Crystals that contain silicon: mean nearest-neighbour distance, elastic constant C44 and formation energy

I calculated the mean nearest-neighbour distance, elastic constant C44 and formation energy for 16 crystals that contain silicon with SevenNet-0, using SevenNet 0.13.0, and put the results in the table below.

```
crystal             mean nearest-neighbour distance (Å)  C44 (GPa)  formation energy (eV/atom)
HfMnIn2Si2 (P-3m1)                                2.843        3.0                      0.1072
AlCu4Si (P-6m2)                                   2.428        1.0                     −0.0921
CoCuW8Si2 (P422)                                  2.510       73.4                     −0.0928
Si7GeC8 (R3m)                                     1.899      102.2                     −0.1924
TaSi4C5 (R3m)                                     1.906       79.0                     −0.2225
VRuSi4 (P4/mmm)                                   2.492       81.8                     −0.3146
Pd3RuSi8 (Pm-3m)                                  2.445        7.6                     −0.3404
MnAlSi (P4/nmm)                                   2.430        8.3                     −0.3759
Ti3Co3SiGe2 (P-6)                                 2.423       65.5                     −0.7194
HfRu2Si2 (I4/mmm)                                 2.486        0.3                     −0.7842
Zn4SiGeO8 (P3m1)                                  1.834       36.2                     −1.7105
SiGeSn2O8 (I-4)                                   1.801       25.5                     −1.8119
TaInSi2O8 (I-4m2)                                 1.722       66.7                     −2.4907
Mg2ZrSiO6 (R3)                                    1.900       69.8                     −2.8449
Hf2SiGeO8 (I-4)                                   1.798       75.4                     −2.8945
Zr2NbSiO8 (I-4)                                   1.872        3.1                     −2.9386
```

Comparing the elastic constant C44 with the mean nearest-neighbour distance across the table, there is no clear pattern. The elastic constant C44 ranges from 0.3 GPa for HfRu2Si2 up to 102.2 GPa for Si7GeC8. Compare Ti3Co3SiGe2 (elastic constant C44 65.5 GPa, mean nearest-neighbour distance 2.423 Å) with TaInSi2O8 (elastic constant C44 66.7 GPa, mean nearest-neighbour distance 1.722 Å): close in the first, clearly apart in the second.